## Formation energy and band gap on the k-point mesh for a set of crystals that contain lanthanum

We report the formation energy and band gap on the k-point mesh of 8 crystals that contain lanthanum, calculated at the PBE+U level with VASP. Gaps under 0.1 eV are given as zero.

```
crystal      structure  formation energy (eV/atom)  gap on the k-point mesh (eV)
La3YMn2O8         P4mm                      −3.245                           1.1
LaNd3Cr4O12         Pm                      −3.160                           3.1
La4ZnFeO8           P1                      −3.155                           2.0
SrLa2FeO5       I4/mcm                      −3.083                           2.0
Rb2LaV2O7          P-1                      −2.690                           1.0
SrLaFe2O5       Pmc2_1                      −2.583                           1.4
LaVNi2O7          Pmmn                      −1.935                           0.0
La3GdCu5As8       Amm2                      −0.798                           0.0
```

The formation energy ranges from −3.245 eV/atom for La3YMn2O8 to −0.798 eV/atom for La3GdCu5As8. The formation energy and the band gap on the k-point mesh broadly move in opposite directions: where the formation energy is higher, the band gap on the k-point mesh is mostly smaller. SrLa2FeO5 and La3YMn2O8 go against this trend: SrLa2FeO5 has the higher formation energy of the two (−3.083 eV/atom against −3.245 eV/atom), yet its band gap on the k-point mesh is larger (2.0 eV against 1.1 eV).